We computed band gap and electron affinity with PBE0@PBE in GPAW 26.7.0 for 7 sheets that contain magnesium, and the table gives the results. Before these calculations, the crystal structures were relaxed with a different method, PBE+D3(BJ).

| crystal | form | band gap (eV) | electron affinity (eV) |
|---|---|---|---|
| Mg2SnBr6 | 2 layers | 4.230 | 2.86 |
| MgPb3I8 | single layer | 4.082 | 2.95 |
| Mg2H2O3 | single layer | 4.942 | 0.59 |
| MgCdI4 | 2 layers | 3.959 | 3.31 |
| MgCl2 | 4 layers | 7.832 | 1.59 |
| MgZnCl4 | single layer | 6.880 | 2.49 |
| MgCdCl4 | single layer | 6.495 | 2.84 |

For most of these crystals, a larger electron affinity goes along with a smaller band gap. The tendency does not hold for MgZnCl4 and Mg2H2O3. The electron affinity is 2.49 eV for MgZnCl4 and 0.59 eV for Mg2H2O3, while the band gap is 6.880 eV and 4.942 eV respectively, so the band gap of MgZnCl4 is larger. Compare Mg2SnBr6 and MgCdCl4: almost equal in electron affinity (2.86 eV against 2.84 eV), but well apart in band gap (4.230 eV against 6.495 eV).